The table lists the density and band gap of 7 crystals that contain cadmium, calculated with r2SCAN in VASP 6.6.1.

| crystal | density (g/cm³) | band gap (eV) |
|---|---|---|
| Ba2CdGe2O7 (P-42_1m) | 5.1 | 3.462 |
| Cd3HgO4 (Pm-3m) | 9.2 | 0.000 |
| Ba2CdSe3 (Pnma) | 5.4 | 2.133 |
| MgTi2CdO6 (R3) | 5.0 | 3.414 |
| Mg3ZnCd2O6 (Pm) | 4.8 | 1.371 |
| CdHg3 (P6_3/mmc) | 11.7 | 0.000 |
| Cd2Hg5Te7 (R3m) | 7.1 | 0.000 |

The density ranges from 4.8 g/cm³ for Mg3ZnCd2O6 to 11.7 g/cm³ for CdHg3. A higher density generally goes with a smaller band gap in this set. Ba2CdGe2O7 and Mg3ZnCd2O6 depart from this tendency. Ba2CdGe2O7 has the higher density (5.1 g/cm³ against 4.8 g/cm³), yet its band gap (3.462 eV) is larger than that of Mg3ZnCd2O6 (1.371 eV). Averaged over the 3 crystals that contain mercury, the density is 9.3 g/cm³. For the remaining crystals, the mean is 5.1 g/cm³.